This table gives computed shear modulus and Debye temperature for 9 crystals of space group Pm. The calculations used PET-OMat-S as implemented in UPET 0.3.1.

```
crystal        shear modulus (GPa)  elastic Debye temperature (K)
PdIr3Si3Ge                   77.08                          346.4
Hf3Ti2WN6                   133.03                          510.2
Si7Sn                        49.97                          483.1
Fe2TeSe3                     80.80                          417.5
Hf2GeN4                      37.46                          301.4
Al2GaInSb3As                 26.64                          253.8
YAl2InN4                     64.51                          510.2
Fe2NiPtB4                   100.14                          519.5
Zn7CdTe4Se2S2                22.42                          233.7
```

We observe a positive trend between the Debye temperature and the shear modulus. Exceptions may occur. The trend does not hold for Si7Sn and PdIr3Si3Ge. Si7Sn has a Debye temperature of 483.1 K, which is higher than the 346.4 K of PdIr3Si3Ge. Its shear modulus of 49.97 GPa is still lower than the 77.08 GPa of PdIr3Si3Ge. At 133.03 GPa, Hf3Ti2WN6 shows the highest shear modulus of the set. Zn7CdTe4Se2S2 shows the lowest, with 22.42 GPa.